## Density of states near the Fermi level, work function and surface energy across films that contain gallium

This table covers 16 films that contain gallium and gives density of states near the Fermi level, work function and surface energy for each. The values come from PBE calculations run in CP2K.

| crystal | crystal structure | film | DOS within 0.2 eV of the Fermi level (states/eV per atom) | work function (eV) | surface energy (J/m²) |
|---|---|---|---|---|---|
| Ti2AlGa(110) | Pmmm | 4.6 Å | 1.63 | 4.385 | 1.68 |
| Hf2Ga(101) | I4/mcm | 4.2 Å | 1.25 | 3.889 | 1.81 |
| La3Ga(111) | Cu3Au type | 8.6 Å | 1.19 | 2.984 | 0.73 |
| V2Ga5(100) | P4/mbm | 4.5 Å | 1.02 | 4.424 | 1.52 |
| GaCo(110) | CsCl type | 6.1 Å | 0.98 | 4.723 | 1.50 |
| Nb3Ga2(100) | P4/mbm | 10.4 Å | 0.77 | 4.280 | 2.42 |
| Sc2Ta2GaAs(110) | F222 | 6.8 Å | 0.75 | 3.591 | 1.80 |
| MnGaNi2(100) | I4/mmm | 7.6 Å | 0.68 | 4.164 | 1.78 |
| TaGa3(100) | I4/mmm | 5.8 Å | 0.67 | 4.419 | 1.47 |
| ZrGa3(100) | I4/mmm | 9.7 Å | 0.61 | 4.262 | 1.45 |
| GaAlAs2(110) | P4/mmm | 13.4 Å | 0.60 | 4.586 | 0.38 |
| NaLaGa8(010) | C2/m | 4.4 Å | 0.57 | 3.983 | 0.66 |
| TaNbGa6(010) | C2/m | 9.6 Å | 0.46 | 4.309 | 1.39 |
| GaHg(001) | P2_13 | 5.7 Å | 0.38 | 4.283 | 0.16 |
| GaPt(001) | P2_13 | 7.5 Å | 0.36 | 4.710 | 0.99 |
| ZnGa8Pt(010) | C222 | 17.3 Å | 0.35 | 3.947 | 0.58 |

In this table the work function neither rises nor falls with the surface energy in any clear way. The largest work function belongs to GaCo(110) (4.723 eV), and the smallest work function to La3Ga(111) (2.984 eV).